## Point defects in crystals that contain cadmium: outward shift of the neighbours and gap between filled and empty levels

This section collects outward shift of the neighbours and gap between filled and empty levels for 13 point defects in crystals that contain cadmium. All values are my own PBE results from the unnamed code.

```
crystal      crystal structure                                                               defect  mean outward shift of neighbours (Å)  gap between filled and empty levels (eV)
Zn3Cd2PbSe6                 Cm                           Cd vacancy (site 2 of 2), cell of 35 atoms                                -0.401                                      0.78
MgCdPI                    P3m1  P vacancy, −1% biaxial strain in the (0001) plane, cell of 35 atoms                                -0.244                                      0.00
Cd6TeSe2S3                  Cm                           Se vacancy (site 2 of 2), cell of 35 atoms                                -0.230                                      0.96
CrAl3Cd2S8                R-3m                  S vacancy (next to 3 Al and 1 Cd), cell of 27 atoms                                -0.226                                      0.70
SrCdAg4O4                   C2                            O vacancy (4-fold site), cell of 29 atoms                                -0.204                                      0.66
Cd6TeSe4S                 P3m1                           Cd vacancy (site 3 of 6), cell of 35 atoms                                -0.172                                      0.00
Zn3CdO4                   P3m1                            O vacancy (site 3 of 8), cell of 47 atoms                                -0.163                                      0.13
CdPb5Te6                  C2/m                          Te vacancy (next to 6 Pb), cell of 23 atoms                                -0.060                                      0.06
MgCdS2                    P3m1                                         Cd vacancy, cell of 35 atoms                                -0.012                                      0.00
Zn3CdTe2SeS                 Cm                                  Se-on-Cd antisite, cell of 32 atoms                                 0.070                                      0.82
CdHgSeS                   P3m1                                  Se-on-Hg antisite, cell of 36 atoms                                 0.080                                      0.05
MgCdSe2                   P3m1                                  Se-on-Mg antisite, cell of 36 atoms                                 0.118                                      0.83
Cd8TeSe3S4                  Pm                    Te-on-Cd antisite (site 3 of 8), cell of 32 atoms                                 0.132                                      0.08
```

I see no clear relation between outward shift of the neighbours and gap between filled and empty levels in this table.